The volume per atom and density of crystals of space group R3m that contain sulfur from calculation

Each of the 10 crystals of space group R3m that contain sulfur in the table has been treated with PBE+D3(BJ) in GPAW 26.7.0, and the volume per atom and density given there are the results of these calculations.

| crystal | volume per atom (Å³) | density (g/cm³) |
|---|---|---|
| Al2SeS | 23.0 | 3.0 |
| GaS | 21.7 | 3.9 |
| Ga2SeS | 23.0 | 4.5 |
| Zn2TeS | 23.5 | 5.1 |
| TaNb3S8 | 18.6 | 5.3 |
| SnSeS | 22.5 | 5.7 |
| AlAuTeS | 25.4 | 6.3 |
| ScAuTeS | 26.0 | 6.4 |
| GaAuTeS | 25.7 | 6.9 |
| InAuTeS | 27.9 | 7.0 |

At the upper end of the density values stands InAuTeS with 7.0 g/cm³. The lower end is held by Al2SeS, with 3.0 g/cm³. The table shows a general tendency for the density to rise with the volume per atom, even if individual crystals depart from it. The tendency is not without exceptions. Thus Al2SeS has a larger volume per atom than TaNb3S8 (23.0 Å³ against 18.6 Å³), yet its density is lower: 3.0 g/cm³ compared with 5.3 g/cm³. A further exception is provided by Zn2TeS and SnSeS. Although Zn2TeS has the larger volume per atom (23.5 Å³ against 22.5 Å³), its density is lower than that of SnSeS (5.1 g/cm³ against 5.7 g/cm³). Mean atomic mass divided by volume per atom gives the density. In units of u and Å³ this ratio must be multiplied by 1.6605 to express it in g/cm³.